### Point defects in crystals that contain sulfur: maximum shift of a host atom and outward shift of the neighbours

Using UPET with PET-OMat-S+D3(BJ), we calculated the maximum shift of a host atom and outward shift of the neighbours of 9 point defects in crystals that contain sulfur. The table summarises these values.

```
crystal   crystal structure                                            defect  max. shift of a host atom (Å)  mean outward shift of neighbours (Å)
Ga2SeS                 P3m1        Ga vacancy (site 8 of 8), cell of 47 atoms                            1.2                                  0.11
Si4SN4O                  Cm        Si vacancy (4-fold site), cell of 29 atoms                            0.3                                  0.11
SbSI                   Pnma                Sb-on-S antisite, cell of 24 atoms                            0.3                                  0.07
WMo2S6                   Cm        Mo vacancy (site 2 of 2), cell of 26 atoms                            0.0                                 -0.01
CuIrGeS4               Imma                      Cu vacancy, cell of 27 atoms                            0.1                                 -0.02
WSeS                   C2/m  S-on-Se antisite (site 1 of 2), cell of 24 atoms                            0.0                                 -0.02
HfSnS4                P-3m1                      Hf vacancy, cell of 23 atoms                            0.1                                 -0.03
AsPS3                P2_1/c   P-on-S antisite (site 2 of 3), cell of 40 atoms                            0.2                                 -0.10
Hg4SeS3               P-43m                      Hg vacancy, cell of 31 atoms                            0.5                                 -0.30
```

If we compare the outward shift of the neighbours with the maximum shift of a host atom, no consistent pattern appears for these crystals.